**Results for crystals that contain nitrogen: minimum direct gaps**

Calculations with HSE06, run in VASP 6.6.1, provide the minimum direct gaps of the 12 crystals that contain nitrogen below. The geometries rest on a prior relaxation with rev-vdW-DF2, a different method from the one used for the values. Unlike the other columns, the mean atomic mass follows directly from the formula, not from the calculations.

| crystal | structure | minimum direct gap (eV) | mean atomic mass (u) |
|---|---|---|---|
| BN | zinc blende | 10.6 | 12 |
| BN | Fmm2 | 5.9 | 12 |
| BN | P-6m2 | 5.8 | 12 |
| Al3B5N8 | Pmm2 | 4.9 | 15 |
| BN | P6_3/mmc | 4.8 | 12 |
| AlGaB2N4 | Pmm2 | 4.0 | 22 |
| AlBN2 | P-62m | 3.9 | 16 |
| AlBN2 | Cmm2 | 3.6 | 16 |
| GaN | P6_3/mmc | 2.9 | 42 |
| Al2PN | P-6m2 | 1.8 | 25 |
| CuBiNF | P3m1 | 1.4 | 76 |
| B3P2N | Cmcm | 0.5 | 18 |

Of all entries, BN (zinc blende) has the largest minimum direct gap (10.6 eV) and B3P2N the smallest minimum direct gap (0.5 eV). As a rule, the mean atomic mass is lower where the minimum direct gap is larger, with some exceptions. Compared with B3P2N, GaN has a larger minimum direct gap (2.9 eV against 0.5 eV) and still a mean atomic mass that is higher (42 u against 18 u). A further exception involves AlGaB2N4 and AlBN2 (Cmm2): AlGaB2N4 has the larger minimum direct gap (4.0 eV against 3.6 eV), yet its mean atomic mass of 22 u is higher than the 16 u of AlBN2 (Cmm2). Averaged over the 9 crystals that contain boron, the minimum direct gap is 4.9 eV. The remaining crystals average 2.0 eV.